# Table of density and volume per atom for a set of crystals that contain silicon

For this screening we calculated the density and volume per atom of 17 crystals that contain silicon using PBE as implemented in VASP, and the results are collected in the table. The mean atomic mass in the table is not a calculated result but follows directly from each formula.

| crystal | structure | density (g/cm³) | mean atomic mass (u) | volume per atom (Å³) |
|---|---|---|---|---|
| AlSi2B4 | C2/m | 3.0 | 18.1 | 10.1 |
| Y3SiC | Pmc2_1 | 4.6 | 61.4 | 22.1 |
| TiMoSi4 | F222 | 5.1 | 42.7 | 13.9 |
| TiSi | P-1 | 4.1 | 38.0 | 15.5 |
| Ti3Si2 | P6_3/m | 4.1 | 40.0 | 16.3 |
| Li3Si2N3 | Cmc2_1 | 2.1 | 14.9 | 11.7 |
| GaSi3S2 | Cmmm | 3.2 | 36.3 | 18.6 |
| Si3C4 | R-3m | 2.9 | 18.9 | 10.7 |
| Hf4Si | Im-3m | 10.4 | 148.4 | 23.7 |
| NbSiN3 | P6_3/mmc | 4.8 | 32.6 | 11.2 |
| Si3Br | Cmmm | 2.2 | 41.0 | 30.4 |
| SiTe2 | F-43m | 5.2 | 94.4 | 30.0 |
| Fe4Si | P6/mmm | 5.1 | 50.3 | 16.3 |
| Si7B | P6/mmm | 2.3 | 25.9 | 18.8 |
| SiF | P4mm | 2.9 | 23.5 | 13.3 |
| Zr2SiC | P4/mmm | 6.1 | 55.6 | 15.1 |
| SiAs5 | P-43m | 3.9 | 67.1 | 28.2 |

Among these crystals, Si3Br has the largest volume per atom, at 30.4 Å³, while AlSi2B4 has the smallest volume per atom, at 10.1 Å³. Crystals with a higher mean atomic mass mostly have a larger volume per atom as well, though the trend is not strict. Not every crystal fits, though. TiMoSi4 has a mean atomic mass of 42.7 u against 25.9 u for Si7B, but its volume per atom, at 13.9 Å³, is smaller than the 18.8 Å³ of Si7B.